## The mean nearest-neighbour distance and formation energy of crystals that contain cadmium

Using PBEsol in the unnamed plane-wave code, we calculated the mean nearest-neighbour distance and formation energy of 17 crystals that contain cadmium, and the results are collected in the table below. The mean atomic mass is given by the formula of each crystal, not by the calculations.

| crystal | structure | mean atomic mass (u) | mean nearest-neighbour distance (Å) | formation energy (eV/atom) |
|---|---|---|---|---|
| ZnCdNi4O8 | F-43m | 38.6 | 1.9517 | -0.94 |
| Mg2Cd2SiSnO8 | Imm2 | 39.2 | 1.9052 | -1.99 |
| MgZn5Cd2O8 | P3m1 | 44.0 | 1.9992 | -1.47 |
| In2CdSiO6 | P-6m2 | 46.6 | 1.9368 | -1.57 |
| CdCu2SnO4 | P312 | 52.8 | 1.9072 | -1.01 |
| MnCd2S3 | I-4m2 | 62.7 | 2.4339 | -0.60 |
| Zn2Cd3S5 | I4/mmm | 62.8 | 2.5798 | -0.52 |
| CdCoPt2O4 | P2/m | 78.2 | 1.9338 | -0.67 |
| Zn3CdAg3Sn | Pmm2 | 93.9 | 2.7265 | 0.03 |
| Zn2CdHgSe4 | Pm | 95.0 | 2.4905 | -0.50 |
| Cd3HgTeS3 | Cm | 95.2 | 2.5626 | -0.46 |
| Cd4HgSe5 | I-4 | 104.5 | 2.6351 | -0.49 |
| MgCdPb2As4 | I-4 | 106.4 | 2.6422 | -0.01 |
| Mg2CdWTe6 | Imm2 | 111.0 | 2.6749 | -0.05 |
| CdSnPb2Se4 | R3m | 120.2 | 2.9453 | -0.49 |
| ZnCdHgTe3 | P3m1 | 126.9 | 2.7191 | -0.29 |
| Cd8CuPt3 | Pm-3m | 129.0 | 2.6972 | -0.09 |

- Of all the crystals here, Zn3CdAg3Sn has the highest formation energy, at 0.03 eV/atom, and Mg2Cd2SiSnO8 the lowest formation energy, at -1.99 eV/atom.
- A higher formation energy tends to go with a larger mean nearest-neighbour distance in this table.
- One pair that breaks the pattern is MgCdPb2As4 and CdSnPb2Se4. Although MgCdPb2As4 has a higher formation energy (-0.01 eV/atom, compared with -0.49 eV/atom for CdSnPb2Se4), its mean nearest-neighbour distance is smaller (2.6422 Å, compared with 2.9453 Å).
- The same thing happens with CdCoPt2O4 and MgZn5Cd2O8, whose formation energies are -0.67 eV/atom and -1.47 eV/atom respectively. Despite the higher formation energy, CdCoPt2O4 ends up with a mean nearest-neighbour distance of 1.9338 Å, which is smaller than the 1.9992 Å of MgZn5Cd2O8.
- Averaged over the 6 crystals that contain oxygen, the formation energy is -1.27 eV/atom. For the others, it is -0.32 eV/atom.